The table lists minimum direct gap, electron affinity and ionisation energy for 16 films that contain tellurium, calculated with PBEsol in Quantum ESPRESSO. Before these calculations, all structures had been relaxed with PBE.

| crystal | crystal structure | film | minimum direct gap (eV) | electron affinity (eV) | ionisation energy (eV) |
|---|---|---|---|---|---|
| ZnHg2Te3(010) | Imm2 | 13.8 Å | 0.49 | 4.53 | 5.0 |
| HgTe(110) | zinc blende | 7.1 Å | 0.68 | 4.33 | 5.0 |
| In2TeC(11-20) | R3m | 8.0 Å | 0.69 | 4.30 | 4.9 |
| Cd5Te3S2(110) | – | 12 Å, S at the surface | 0.74 | 4.70 | 5.4 |
| AgInTe2(100) | P-42_1m | 14.7 Å | 0.79 | 4.34 | 5.1 |
| Pb3TeSe2(100) | Immm | 8.9 Å | 0.79 | 3.88 | 4.7 |
| GeTe(11-20) | R3m | 8.5 Å | 0.80 | 4.16 | 4.8 |
| Ge2TeS(010) | Cm | 16.1 Å | 0.87 | 4.11 | 4.9 |
| SnPbTeSe(11-20) | R3m | 8.9 Å | 0.88 | 3.89 | 4.7 |
| Cd5Te3Se2(110) | – | 12 Å, Se at the surface | 0.92 | 4.51 | 5.4 |
| Cd3TeSeS(100) | Imm2 | 8.9 Å | 1.10 | 4.37 | 5.5 |
| CdTe(110) | – | 12 Å, Te at the surface | 1.17 | 4.13 | 5.3 |
| Cd3Te2Se(010) | Imm2 | 6.9 Å | 1.43 | 4.03 | 5.5 |
| ZnCdTe2(11-20) | P3m1 | 9.0 Å | 1.67 | 3.77 | 5.4 |
| KNaTe(001) | Pnma | 4.7 Å | 1.93 | 1.29 | 3.2 |
| BeTe(11-20) | wurtzite | 16.0 Å | 2.13 | 3.13 | 5.2 |

Electron affinity and minimum direct gap tend to move in opposite directions: where electron affinity is larger, minimum direct gap is mostly smaller. Against the tendency: electron affinity 4.37 eV for Cd3TeSeS(100) and 3.88 eV for Pb3TeSe2(100), minimum direct gap 1.10 eV and 0.79 eV. The minimum direct gap of Cd3TeSeS(100) is thus larger despite its larger electron affinity.